We report the calculated ionisation energy and electron affinity of 8 sheets that contain tin. All values come from LDA runs in PySCF. All structures had been relaxed with PBE+D3(BJ) prior to these calculations.

| crystal | form | ionisation energy (eV) | electron affinity (eV) |
|---|---|---|---|
| SnS2 | parallel, S over S | 6.91 | 5.562 |
| HfSnS4 | 2 layers | 6.91 | 6.861 |
| ZrSnS4 | single layer | 6.70 | 6.654 |
| GeSn3Se8 | single layer | 6.15 | 5.799 |
| GeSn2Se6 | single layer | 6.11 | 5.733 |
| HfSnSe4 | single layer | 5.96 | 5.458 |
| PtSnSe4 | single layer | 5.55 | 4.700 |
| SnO | 3 layers | 4.60 | 4.154 |

- A larger electron affinity mostly goes with a higher ionisation energy.
- Compared with SnS2, GeSn3Se8 has a larger electron affinity, 5.799 eV against 5.562 eV, and nevertheless a lower ionisation energy, 6.15 eV against 6.91 eV.
- Averaged over the 3 crystals that contain sulfur, the electron affinity is 6.359 eV. The remaining crystals average 5.169 eV.
- The electron affinity spans from 4.154 eV for SnO to 6.861 eV for HfSnS4.